# The lattice parameter a and maximum atomic spin moment of crystals with the half-Heusler structure

Calculations with r2SCAN in VASP give the lattice parameter a and maximum atomic spin moment of the 12 crystals with the half-Heusler structure collected in the table.

| crystal | a (Å) | max. spin moment of an atom (μB) |
|---|---|---|
| AlCoCu | 5.54 | 1.61 |
| TmNiSb | 6.30 | 1.65 |
| TmNiP | 5.88 | 1.70 |
| VNiAs | 5.59 | 1.95 |
| AlCoAg | 5.93 | 1.97 |
| VNiSb | 5.87 | 2.02 |
| ErNiBi | 6.42 | 2.85 |
| MnGaPt | 5.98 | 4.07 |
| MnPdSb | 6.21 | 4.19 |
| MnAuSn | 6.34 | 4.22 |
| GdNiSb | 6.38 | 6.83 |
| GdNiBi | 6.50 | 6.84 |

Looking down the column for lattice parameter a, we find the largest value for GdNiBi (6.50 Å) and the smallest for AlCoCu (5.54 Å). By and large, lattice parameter a and maximum atomic spin moment rise together in this table, with a larger lattice parameter a usually meaning a larger maximum atomic spin moment. Compare TmNiSb with VNiSb. The lattice parameter a of TmNiSb is 6.30 Å, that of VNiSb 5.87 Å, and yet the maximum atomic spin moment of TmNiSb (1.65 μB) is smaller than that of VNiSb (2.02 μB). Another counter-example is provided by ErNiBi and MnPdSb. Of the two, ErNiBi has the larger lattice parameter a (6.42 Å against 6.21 Å), but its maximum atomic spin moment (2.85 μB) is smaller than that of MnPdSb (4.19 μB).